To get a feel for how such data can be read, we start from a table of 9 crystals of space group Cm. Their formation energy, density and volume per atom were calculated with MACE-MPA-0+D3(BJ) in MACE. The values of mean atomic mass are not outcomes of the calculations but follow from the formula of each crystal.

```
crystal      formation energy (eV/atom)  density (g/cm³)  mean atomic mass (u)  volume per atom (Å³)
Bi5SbS9                          -0.462            6.318                  97.0                 25.50
AlGa3In2As6                      -0.276            5.116                  76.3                 24.76
W2MoSe3S3                        -0.792            7.730                  88.5                 19.02
WMo2S6                           -0.981            5.956                  63.1                 17.60
Ga2AsN                           -0.235            5.825                  57.1                 16.27
CsLaZrHfO6                       -3.394            7.229                  63.8                 14.64
In2GeSnO7                        -1.791            5.747                  48.5                 14.00
Sc2GaInO6                        -2.783            4.811                  37.0                 12.79
Al3InO6                          -2.621            4.458                  29.2                 10.87
```

Reading down the column, we find that the density is highest for W2MoSe3S3, at 7.730 g/cm³, and lowest for Al3InO6, at 4.458 g/cm³. There is a clear trend between the density and the mean atomic mass. On the whole, the crystals with a higher density also show a higher mean atomic mass. We should not expect the rule to hold for every pair. For WMo2S6 and AlGa3In2As6, the density values are 5.956 g/cm³ and 5.116 g/cm³, so WMo2S6 has the higher one, but the mean atomic mass values are 63.1 u and 76.3 u, and the mean atomic mass of WMo2S6 is lower. Although the atoms of AlGa3In2As6 are heavier, it is the less dense of the two. This is because they take up more room, with a volume per atom of 24.76 Å³ against 17.60 Å³ for WMo2S6, and density is the mean atomic mass divided by the volume per atom. If we separate the crystals that contain indium from the others, we find a mean density of 5.033 g/cm³ for these 4 and 6.612 g/cm³ for the remaining ones.